Crystals that contain iridium and their maximum zone-centre phonon frequency without LO shift, density, mean nearest-neighbour distance and minimum optical phonon frequency

The following table gives the maximum zone-centre phonon frequency without LO shift, density, mean nearest-neighbour distance and minimum optical phonon frequency for 12 crystals that contain iridium. Every entry is the result of a PET-OMAD-S calculation performed with UPET.

```
crystal                max. phonon at Γ, no LO shift (cm⁻¹)  density (g/cm³)  mean nearest-neighbour distance (Å)  min. optical phonon at Γ (cm⁻¹)
IrSi2 (fluorite)                                     306.69              9.0                                2.456                              266
IrMoO5 (Amm2)                                        893.11              6.8                                1.881                               87
NbIr (P4/mmm)                                        206.54             15.2                                2.784                              149
Pt2Ir2Si3Ge (Pm)                                     415.31             13.1                                2.414                               59
Li2ZnIr (F-43m)                                      424.87              8.7                                2.560                              170
Li2GaIr (F-43m)                                      433.78              8.8                                2.562                              172
AgIr3 (P4/mmm)                                       213.51             19.3                                2.679                               96
AlCuIr2 (P4/mmm)                                     317.25             15.2                                2.564                               75
PtIrSi2 (Pmc2_1)                                     438.41             12.7                                2.406                               56
Al2CuIr (P4/mmm)                                     392.16              9.8                                2.567                              122
TiIrSb (half-Heusler)                                219.65             10.5                                2.650                              181
TaRh2Ir (P4/mmm)                                     217.75             16.8                                2.726                              126
```

On the whole, crystals with a higher density have a lower maximum zone-centre phonon frequency without LO shift, although there are exceptions. Consider Pt2Ir2Si3Ge and IrSi2. The density is 13.1 g/cm³ for Pt2Ir2Si3Ge and 9.0 g/cm³ for IrSi2, so Pt2Ir2Si3Ge has the higher density. Its maximum zone-centre phonon frequency without LO shift, however, is higher: 415.31 cm⁻¹, as against 306.69 cm⁻¹. The density ranges from 6.8 g/cm³ for IrMoO5 to 19.3 g/cm³ for AgIr3.